**Computed maximum gap near the Fermi level and change in volume per atom for point defects in crystals that contain boron**

We used GPAW with PBE to calculate the maximum gap near the Fermi level and change in volume per atom of 14 point defects in crystals that contain boron. The table shows the values.

```
crystal    crystal structure                                                              defect  max. gap near the Fermi level (eV)  change in volume (%)
GaBAs2                 P-4m2                                                              10% Si                                0.36                  -0.2
LiBC                P6_3/mmc                                          Mg-doped, cell of 54 atoms                                0.82                   0.4
B6P                     R-3m                                           S-doped, cell of 28 atoms                                1.21                   0.8
BAs                 wurtzite  Sn-doped, −2% biaxial strain in the (0001) plane, cell of 36 atoms                                0.84                   0.8
BP                  wurtzite                                          Se-doped, cell of 36 atoms                                1.07                   1.0
Ag3BO3                  R-3c                                          Hg-doped, cell of 28 atoms                                0.78                   1.1
Mg3B2S6                 Pnnm                                                            8.33% Sb                                1.51                   1.4
AgBS2                  I-42d                                                            12.5% Pb                                1.31                   2.2
BN                     I-4m2                     6.25% Si, −2% biaxial strain in the (001) plane                                3.69                   2.3
AlBAs2                 P-4m2                                                            12.5% Si                                0.55                   2.8
Al2GaBAs4                 Pm                                          Ge-doped, cell of 32 atoms                                0.35                   3.4
B6As                    R-3m                                          Si-doped, cell of 28 atoms                                2.03                   4.0
AlGaBAs3              C222_1                                          Si-doped, cell of 24 atoms                                0.88                   4.6
Al2B3As5                  C2                                                            16.7% Ge                                0.77                   5.6
```

The largest change in volume per atom in the table is that of Al2B3As5 with 16.7% Ge, 5.6 %. The smallest is that of GaBAs2 with 10% Si, -0.2 %. We find no clear link between the maximum gap near the Fermi level and the change in volume per atom here. Hg-doped Ag3BO3 and Al2B3As5 with 16.7% Ge are close in maximum gap near the Fermi level (0.78 eV, 0.77 eV) but not in change in volume per atom (1.1 %, 5.6 %). The 4 crystals that contain aluminium have a mean change in volume per atom of 4.1 %. The others have a mean of 1.4 %.